Computed change in volume per atom, density of states near the Fermi level and distance to the site's neighbours for selected point defects in crystals that contain germanium

In the table, 14 point defects in crystals that contain germanium appear with their change in volume per atom, density of states near the Fermi level and distance to the site's neighbours. Each value was calculated with PBE in VASP.

| crystal | crystal structure | defect | change in volume (%) | DOS within 0.4 eV of the Fermi level (states/eV per atom) | mean distance to neighbours (Å) |
|---|---|---|---|---|---|
| Si2GeSn | R3m | C-doped, cell of 28 atoms | -4.469 | 0.07 | 2.1602 |
| Zr2SiGe | P2_1/m | 25% Nb | -3.186 | 0.40 | 2.7824 |
| Si4GeC3 | P-43m | As-doped, cell of 32 atoms | -0.567 | 0.05 | 2.2558 |
| CaBe2Ge2 | P4/nmm | 12.5% Ga | -0.488 | 0.14 | 2.4215 |
| WGe2 | I4/mmm | Ga-doped, cell of 27 atoms | -0.120 | 0.29 | 2.7493 |
| Ta5Ge3 | I4/mcm | 8.33% As | -0.071 | 0.41 | 2.8133 |
| TiTaSiGe | Pmm2 | 12.5% Al | -0.029 | 0.51 | 2.8356 |
| Si3GeC2 | Pm | As-doped, cell of 24 atoms | 0.095 | 0.14 | 2.3310 |
| Si4GeC | Cm | B-doped, cell of 36 atoms | 0.691 | 0.08 | 2.0595 |
| Si3Ge3Sn2 | P3m1 | 16.7% Al | 0.883 | 0.13 | 2.6372 |
| Si4Ge3C | P-43m | P-doped, cell of 32 atoms | 1.337 | 0.15 | 2.2908 |
| SiGePbC | P3m1 | 11.1% Sb | 1.892 | 0.21 | 2.5818 |
| Pt4Si3Ge | Pm | 16.7% As | 2.314 | 0.32 | 2.7494 |
| Ti4Si7Ge | C2 | 25% Hf | 3.805 | 0.36 | 2.7502 |

The table showed a tendency for the distance to the site's neighbours to be larger in crystals whose density of states near the Fermi level was higher. One exception was P-doped Si4Ge3C. Its density of states near the Fermi level of 0.15 states/eV per atom was higher than the 0.13 states/eV per atom of Si3Ge3Sn2 with 16.7% Al, but its distance to the site's neighbours of 2.2908 Å was smaller than the 2.6372 Å of Si3Ge3Sn2 with 16.7% Al. The 5 crystals that contain carbon had a mean density of states near the Fermi level of 0.13 states/eV per atom, against 0.29 states/eV per atom for the rest.